# Calculated minimum direct gap and mean nearest-neighbour distance of films that contain carbon

The following table contains the calculated minimum direct gap and mean nearest-neighbour distance for 11 films that contain carbon. All values were obtained with PBEsol in GPAW.

| crystal | crystal structure | film | minimum direct gap (eV) | mean nearest-neighbour distance (Å) |
|---|---|---|---|---|
| CO2(0001) | P3_121 | 7.7 Å | 5.583 | 1.332 |
| KCSN(010) | Pbcm | 9.9 Å | 4.207 | 1.703 |
| PbCO3(010) | Pnma | 10.3 Å | 3.404 | 1.527 |
| Si2Ge3C(010) | Cm | 3.6 Å | 1.147 | 2.014 |
| TiSiC2(11-20) | P6_3mc | 6.4 Å | 0.879 | 1.871 |
| Al2TeC(11-20) | R3m | 7.2 Å | 0.878 | 2.092 |
| Al2CS(11-20) | P3m1 | 5.2 Å | 0.791 | 1.997 |
| Si5Ge3C2(100) | Imm2 | 3.5 Å | 0.733 | 2.019 |
| Si3GeC2(110) | C222_1 | 9.1 Å | 0.690 | 2.006 |
| VAlC2(10-10) | P6_3mc | 5.7 Å | 0.503 | 1.953 |
| GePb3C2(11-20) | P3m1 | 5.9 Å | 0.398 | 2.178 |

In most cases, a larger minimum direct gap was accompanied by a smaller mean nearest-neighbour distance. An exception was Al2TeC(11-20), whose minimum direct gap of 0.878 eV exceeded the 0.503 eV of VAlC2(10-10), while its mean nearest-neighbour distance of 2.092 Å was larger than the 1.953 Å of VAlC2(10-10). An additional deviation was observed between Si2Ge3C(010) and Al2CS(11-20). Compared with Al2CS(11-20), Si2Ge3C(010) showed a larger minimum direct gap (1.147 eV against 0.791 eV), while its mean nearest-neighbour distance was larger (2.014 Å against 1.997 Å). A mean minimum direct gap of 0.742 eV was found for the 4 crystals that contain germanium, against 2.321 eV for the others.